## Calculated formation energy, volume per atom and density of crystals that contain lead

This table gives calculated formation energy, volume per atom and density for 8 crystals that contain lead. The calculations used PBEsol and were run in VASP 6.6.1. Unlike the other columns, the mean atomic mass is derived from the formula rather than from the calculations.

| crystal | structure | formation energy (eV/atom) | mean atomic mass (u) | volume per atom (Å³) | density (g/cm³) |
|---|---|---|---|---|---|
| Na2Li4HgPb | P4/mmm | -0.2424 | 60.2 | 20.495 | 4.9 |
| ZnPb2SeS2 | P-3m1 | -0.4668 | 103.8 | 22.906 | 7.5 |
| Hg2Pb3SeS4 | R3m | -0.3466 | 123.0 | 23.915 | 8.5 |
| SnPb3S4 | Pmm2 | -0.5241 | 108.6 | 25.253 | 7.1 |
| CrSnPb2S6 | Amm2 | -0.3501 | 77.7 | 25.386 | 5.1 |
| Hg2Pb3Se5 | C2/m | -0.3401 | 141.8 | 26.121 | 9.0 |
| Pb10Te3Se3S4 | Amm2 | -0.4673 | 141.0 | 28.941 | 8.1 |
| PbPTe3 | P2_1/c | -0.0799 | 124.2 | 30.299 | 6.8 |

The highest formation energy belongs to PbPTe3 (-0.0799 eV/atom), the lowest to SnPb3S4 (-0.5241 eV/atom). Knowing the density of a crystal in this table gives little indication of its formation energy. Averaged over the 5 crystals that contain sulfur, the formation energy is -0.4310 eV/atom. The remaining crystals give a mean of -0.2208 eV/atom.